### Density of states near the Fermi level and Fermi velocity across crystals of two elements

We calculate the density of states near the Fermi level and Fermi velocity of 8 crystals of two elements with rSCAN, running GPAW, and collect the results in this table. The crystal structures come from an earlier relaxation with r2SCAN. The calculations do not produce the mean atomic mass. We compute it from the formula.

```
crystal,structure,mean atomic mass (u),DOS within 0.2 eV of the Fermi level (states/eV per atom),mean Fermi velocity (×10⁵ m/s)
SiPb3,P-4m2,162.42,0.22,6.639
CuPt3,Cmmm,162.20,0.79,5.221
PtO2,fluorite,75.69,0.52,5.010
AlSb,NiAs type,74.37,0.31,8.492
ZrSi,rock salt,59.65,0.22,4.639
SiGe2,I4/mmm,57.78,0.39,11.573
AlCu,CsCl type,45.26,0.29,9.085
CuO,P4_2/mmc,39.77,0.55,2.974
```

In these data, the density of states near the Fermi level does not follow the Fermi velocity in any clear way.